Calculated mean nearest-neighbour distances for crystals that contain gold

For 12 crystals that contain gold we have calculated the mean nearest-neighbour distances with PBE, and the runs were done in GPAW 26.7.0. The results are tabulated below. The mean atomic mass given in the table is simply taken from the formula of each crystal.

| crystal | structure | mean atomic mass (u) | mean nearest-neighbour distance (Å) |
|---|---|---|---|
| CuAuO | Cmme | 92.17 | 1.946 |
| CuAu3Sn2Sb2 | P2/m | 141.92 | 2.783 |
| Cu2AuPdSn4 | Pmm2 | 113.17 | 2.710 |
| CeAu4Si2 | Cmmm | 140.60 | 2.579 |
| Mn3Cu2AuSn2 | Pm | 90.79 | 2.692 |
| In2Ag8AuSb | Amm2 | 117.61 | 2.932 |
| CuAuBr2 | P3m1 | 105.08 | 2.483 |
| AlAuTe2 | R-3m | 119.79 | 2.887 |
| LiCuAu | Imma | 89.15 | 2.680 |
| Ba2AgAuBi2 | P-6m2 | 166.24 | 3.163 |
| In2Au3SnBi3 | P3m1 | 174.02 | 2.931 |
| AuSn2BiO6 | Pmm2 | 73.94 | 2.111 |

Of the crystals listed, Ba2AgAuBi2 has the largest mean nearest-neighbour distance, at 3.163 Å, whilst CuAuO has the smallest, at 1.946 Å. By and large, the mean nearest-neighbour distance rises with the mean atomic mass. Crystals whose mean atomic mass is higher tend to have a mean nearest-neighbour distance that is larger.

CuAu3Sn2Sb2 goes against this: its mean atomic mass is higher than that of In2Ag8AuSb (141.92 u against 117.61 u), yet its mean nearest-neighbour distance is smaller (2.783 Å against 2.932 Å). Although the mean atomic mass of CuAuO (92.17 u) is close to that of Mn3Cu2AuSn2 (90.79 u), the mean nearest-neighbour distance is quite different, 1.946 Å for CuAuO and 2.692 Å for Mn3Cu2AuSn2.